Here we turn to 14 crystals of space group I4/mmm. Their volume per atom and density, as listed in the table, come from calculations with PBE performed in the unnamed plane-wave code. The mean atomic mass is not a calculated result. It follows directly from the chemical formula.

| crystal | mean atomic mass (u) | volume per atom (Å³) | density (g/cm³) |
|---|---|---|---|
| Tl2Ru | 169.94 | 22.07 | 12.8 |
| NbW2 | 153.53 | 16.71 | 15.3 |
| TiTa3 | 147.68 | 18.19 | 13.5 |
| TiW2 | 138.52 | 16.12 | 14.3 |
| YSc2Pt2 | 113.80 | 23.52 | 8.0 |
| Cd4Se | 105.72 | 26.45 | 6.6 |
| In2Ge | 100.76 | 24.57 | 6.8 |
| Zr2BiP2 | 90.68 | 20.77 | 7.2 |
| SbAs3 | 86.63 | 21.93 | 6.6 |
| IrC3 | 57.06 | 8.74 | 10.8 |
| Fe | 55.84 | 11.34 | 8.2 |
| MgCd2O3 | 49.52 | 14.36 | 5.7 |
| Sc | 44.96 | 24.98 | 3.0 |
| AlC2 | 17.00 | 9.50 | 3.0 |

Broadly speaking, density and mean atomic mass move together: the crystals whose density is higher mostly show a higher mean atomic mass. The tendency is not without exceptions. Thus Fe has a higher density than Cd4Se (8.2 g/cm³ against 6.6 g/cm³), yet its mean atomic mass is lower: 55.84 u compared with 105.72 u. In Cd4Se each atom occupies more space than in Fe, at 26.45 Å³ compared with 11.34 Å³. That alone explains why Cd4Se is the less dense crystal, even with its heavier atoms, since density is mean atomic mass divided by volume per atom. A further exception is provided by IrC3 and In2Ge. Although IrC3 has the higher density (10.8 g/cm³ against 6.8 g/cm³), its mean atomic mass is lower than that of In2Ge (57.06 u against 100.76 u). Although the atoms of In2Ge are heavier on average than those of IrC3, In2Ge has the lower density. Each atom takes up more room, 24.57 Å³ against 8.74 Å³. Density being mean atomic mass divided by volume per atom, this difference in volume decides the matter.

As a rule, PBE overestimates volumes slightly, so the calculated densities are slightly lower than measured.